Calculated values of density of states near the Fermi level and work function across films with (11-20) faces

This data set lists the density of states near the Fermi level and work function of 8 films with (11-20) faces, all calculated with WC in SIESTA. Structural relaxation was done in a separate, earlier step with PBEsol, and the values here were computed on the resulting structures.

```
crystal        crystal structure                    film  DOS within 0.2 eV of the Fermi level (states/eV per atom)  work function (eV)
WSiC2(11-20)                 R3m                   4.6 Å                                                       0.43                4.54
AlAg(11-20)                 R-3m                   7.3 Å                                                       0.33                4.29
WMoC(11-20)                 P3m1                   4.6 Å                                                       0.87                3.92
TiTaC2(11-20)               R-3m                   9.3 Å                                                       0.37                3.84
NbVN2(11-20)                P3m1                   7.7 Å                                                       0.58                3.71
TaVC(11-20)                 P3m1                   4.5 Å                                                       0.91                3.43
ZrWC2(11-20)               P-6m2                   9.1 Å                                                       0.60                3.02
Zr(11-20)                      –  8 Å, Zr at the surface                                                       1.17                2.49
```

The density of states near the Fermi level ranges from 0.33 states/eV per atom for AlAg(11-20) up to 1.17 states/eV per atom for Zr(11-20). In general, the density of states near the Fermi level runs against the work function: where the work function is larger, the density of states near the Fermi level is usually lower. Set against NbVN2(11-20), WMoC(11-20) breaks the pattern: with 3.92 eV its work function is larger than the 3.71 eV of NbVN2(11-20), but with 0.87 states/eV per atom its density of states near the Fermi level is higher than the 0.58 states/eV per atom of NbVN2(11-20).